Survey of density of states near the Fermi level and work function across films with (110) faces

The table below gives the density of states near the Fermi level and work function of 6 films with (110) faces, calculated with PBEsol in GPAW 26.7.0 with local orbitals. Note on method: the structures were relaxed with r2SCAN ahead of, and independently of, the calculations reported here.

```
crystal        crystal structure    film  DOS within 0.2 eV of the Fermi level (states/eV per atom)  work function (eV)
ScS(110)               rock salt   3.6 Å                                                      1.011               3.147
TiAu4(110)                  I4/m   9.1 Å                                                      0.818               4.846
MnPt(110)                 P4/mmm  10.1 Å                                                      0.599               4.748
LiMgPdSn(110)              F-43m   6.8 Å                                                      0.401               3.941
GaSnTe2(110)              P4/mmm   6.1 Å                                                      0.482               4.447
TaO2(110)               I4_1/amd   5.7 Å                                                      0.376               3.988
```

Of the crystals listed, TiAu4(110) has the largest work function, at 4.846 eV, and ScS(110) the smallest work function, at 3.147 eV. Within this set, knowing the work function of a crystal says little about its density of states near the Fermi level.